Computed band gaps for crystals that contain iodine

Below: band gaps for 7 crystals that contain iodine, as calculated with LDA (VWN) in FLEUR. Before these runs, the structures had been relaxed using PBE+D3(BJ). Mean atomic masses were taken from the formulas, not from the calculations.

```
crystal    structure  mean atomic mass (u)  band gap (eV)
Ce2TeI2         R-3m                 132.3           0.00
InAuI4         P-3m1                 136.6           0.00
TaSbAs2I2      P-6m2                 117.7           0.00
Be2SbI          P3m1                  66.7           0.19
Be2AsI          P3m1                  55.0           1.17
Be2PI           P3m1                  44.0           1.42
BiI3           P-31m                 147.4           2.03
```

In this table, knowing the mean atomic mass of a crystal said little about its band gap. The series Be2PI 1.42 eV, Be2AsI 1.17 eV, Be2SbI 0.19 eV showed the band gap falling at each step down the group.